## Crystals of space group Cmm2 that contain phosphorus: lattice parameter a, density and lattice parameter b

We calculated the lattice parameter a, density and lattice parameter b of 7 crystals of space group Cmm2 that contain phosphorus. The method was MACE-MPA-0. The program was MACE. The results are collected in the table below. The mean atomic mass is not a calculated result. It follows directly from the chemical formula.

```
crystal      mean atomic mass (u)   a (Å)  density (g/cm³)  b (Å)
AlGa3P2N2                      41  6.9661            4.307  6.984
Al2In2AsP3                     56  8.1502            3.890  8.188
Ga2In2AsP3                     67  8.1548            4.564  8.201
Ga2In2SbP3                     73  8.2816            4.690  8.368
AlIn3As2P2                     73  8.4100            4.590  8.427
AlIn3Sb2P2                     85  8.6629            4.787  8.742
Mg3Sb2As2P2                    59  8.7596            3.611  8.872
```

The lattice parameter b is largest for Mg3Sb2As2P2. Its value is 8.872 Å. The lattice parameter b is smallest for AlGa3P2N2. Its value is 6.984 Å. Here the two orders agree completely. Each crystal takes the same place when sorted by lattice parameter a as when sorted by lattice parameter b. The table contains 3 crystals that contain antimony. For these, the mean lattice parameter b comes to 8.661 Å. For all others it comes to 7.950 Å.